The density of states near the Fermi level, volume per atom and density shown for the following 8 crystals of space group P6_3/mmc that contain iridium were obtained by calculation, with PBEsol as the method and VASP as the code. The column for mean atomic mass needs no calculation, since the formula determines it.

| crystal | DOS within 0.2 eV of the Fermi level (states/eV per atom) | mean atomic mass (u) | volume per atom (Å³) | density (g/cm³) |
|---|---|---|---|---|
| Mg3Ir | 0.3 | 66.3 | 18.30 | 6.0 |
| CoIrSi | 0.7 | 93.1 | 11.86 | 13.0 |
| Ir2CS | 0.5 | 107.1 | 12.68 | 14.0 |
| PdIrGe | 0.5 | 123.8 | 14.33 | 14.3 |
| IrRu3 | 0.9 | 123.9 | 13.49 | 15.2 |
| Ir2Si | 0.5 | 137.5 | 13.53 | 16.9 |
| LiTlIr2 | 1.0 | 148.9 | 16.40 | 15.1 |
| Ir | 1.0 | 192.2 | 14.11 | 22.6 |

In this table, the volume per atom and the mean atomic mass show no clear relation to each other. The volume per atom ranges from 11.86 Å³ for CoIrSi to 18.30 Å³ for Mg3Ir. Compare PdIrGe (volume per atom 14.33 Å³, mean atomic mass 123.8 u) with Ir (volume per atom 14.11 Å³, mean atomic mass 192.2 u): the first property is nearly equal, the second is not.